We ran PBEsol calculations in Quantum ESPRESSO for 8 films that contain tellurium. The table shows the resulting surface energy and band gap.

| crystal | crystal structure | film | surface energy (J/m²) | band gap (eV) |
|---|---|---|---|---|
| Zn2TeS(11-20) | R3m | 8.1 Å | 0.3 | 1.9 |
| Zn5Te2Se3(100) | Imm2 | 8.2 Å | 0.4 | 1.8 |
| Zn5Te4Se(100) | I-4 | 9.5 Å | 0.6 | 1.3 |
| Zn5TeS4(100) | I-4m2 | 5.9 Å | 0.5 | 1.3 |
| Cd2TeSe(100) | P4/nmm | 8.3 Å | 0.2 | 0.8 |
| BaHfTe3(100) | Pnma | 16.1 Å | 0.4 | 0.7 |
| Sb2Te3(010) | Immm | 9.4 Å | 0.2 | 0.0 |
| CrTe(11-20) | NiAs type | 6.0 Å | 0.7 | 0.0 |

Knowing the surface energy of a crystal here does not tell much about its band gap.